A look at volume per atom and minimum direct gap in crystals of space group R-3 that contain fluorine

Calculations with PBEsol, run in VASP, supplied the volume per atom and minimum direct gap of the 9 crystals of space group R-3 that contain fluorine collected in the table below.

```
crystal  volume per atom (Å³)  minimum direct gap (eV)
LiTaF3                  10.55                    0.415
ZnPdF6                  12.16                    1.624
LiAuF6                  12.38                    2.046
LiBrF6                  15.15                    3.763
CsBrF6                  18.06                    4.026
TiZnF6                  13.44                    4.254
CsSbF6                  18.28                    5.153
CsAsF6                  17.14                    5.362
LiNbF6                  14.92                    5.418
```

As a rule, crystals with a larger minimum direct gap here also have a larger volume per atom, though the pattern is not without exceptions. LiNbF6 and CsBrF6 go against the tendency: LiNbF6 has the larger minimum direct gap of the two (5.418 eV against 4.026 eV), while its volume per atom is smaller (14.92 Å³ against 18.06 Å³). The volume per atom spans a range from 10.55 Å³ for LiTaF3 up to 18.28 Å³ for CsSbF6.